Mean nearest-neighbour distance, density and band gap computed for crystals that contain tellurium

For 10 crystals that contain tellurium, the table reports mean nearest-neighbour distance, density and band gap as obtained from calculations with r2SCANh. These calculations were carried out in VASP 6.6.1. The mean atomic mass is included for reference. It is obtained from the formula rather than computed.

| crystal | structure | mean nearest-neighbour distance (Å) | density (g/cm³) | band gap (eV) | mean atomic mass (u) |
|---|---|---|---|---|---|
| HgTe | zinc blende | 2.837 | 7.7 | 0.197 | 164.1 |
| CdAu2SiTe4 | I-42m | 2.626 | 7.1 | 0.402 | 130.6 |
| ZnTe | P6_422 | 2.687 | 6.2 | 1.553 | 96.5 |
| CdCu2SiTe4 | I-42m | 2.587 | 5.8 | 1.317 | 97.2 |
| BeTe | zinc blende | 2.446 | 5.0 | 2.834 | 68.3 |
| Mg3HgTe4 | P-43m | 2.796 | 4.8 | 2.040 | 98.0 |
| Li2CdSiTe4 | I-42m | 2.613 | 4.5 | 2.195 | 83.1 |
| Mg3CdTe4 | P-43m | 2.797 | 4.3 | 2.903 | 87.0 |
| Mg3ZnTe4 | P-43m | 2.717 | 4.2 | 2.929 | 81.1 |
| Mg3BeTe4 | P-43m | 2.606 | 4.0 | 3.446 | 74.0 |

Crystals with a larger band gap tend to have a lower density. The trend does not hold for ZnTe relative to CdCu2SiTe4. The band gap is larger for ZnTe (1.553 eV) than for CdCu2SiTe4 (1.317 eV). The density of ZnTe (6.2 g/cm³) is nonetheless higher than that of CdCu2SiTe4 (5.8 g/cm³).

Of the crystals listed, HgTe has the highest density, at 7.7 g/cm³. The lowest density belongs to Mg3BeTe4, at 4.0 g/cm³. The 4 crystals that contain magnesium have a mean density of 4.3 g/cm³. The remaining crystals average 6.0 g/cm³. The series Mg3ZnTe4 4.2 g/cm³, Mg3CdTe4 4.3 g/cm³, Mg3HgTe4 4.8 g/cm³ differs only in one element, taken from successive rows of one group. Along it, the density increases at each step.